The following table gathers calculated net spin moments per atom for 6 crystals of three elements. The calculations were performed in SIESTA at the vdW-DF-C09 level. The geometries used here are those obtained from an earlier relaxation with LDA. It should be borne in mind that the mean atomic mass follows from the formula rather than from the calculations.

| crystal | structure | mean atomic mass (u) | net moment per atom (μB) |
|---|---|---|---|
| SrRuO3 | I4/mcm | 47 | 0.3 |
| TiVO4 | I-4m2 | 27 | 0.1 |
| TiVO4 | P2_1/c | 27 | 0.2 |
| V2CuO6 | P-1 | 29 | 0.0 |
| TiBrCl | P4/nmm | 54 | 0.7 |
| Fe2CoNi | P4/mmm | 57 | 1.3 |

The extremes of net spin moment per atom are found in Fe2CoNi (1.3 μB) and V2CuO6 (0.0 μB). On the whole, crystals with a larger net spin moment per atom also have a higher mean atomic mass, though the tendency is not without exceptions.

Compare TiVO4 (P2_1/c) with V2CuO6: the net spin moment per atom is larger for TiVO4 (P2_1/c) (0.2 μB, against 0.0 μB), whereas the mean atomic mass is lower (27 u, against 29 u). For the other crystals the mean net spin moment per atom is 0.8 μB, while for the 3 that contain vanadium it is 0.1 μB.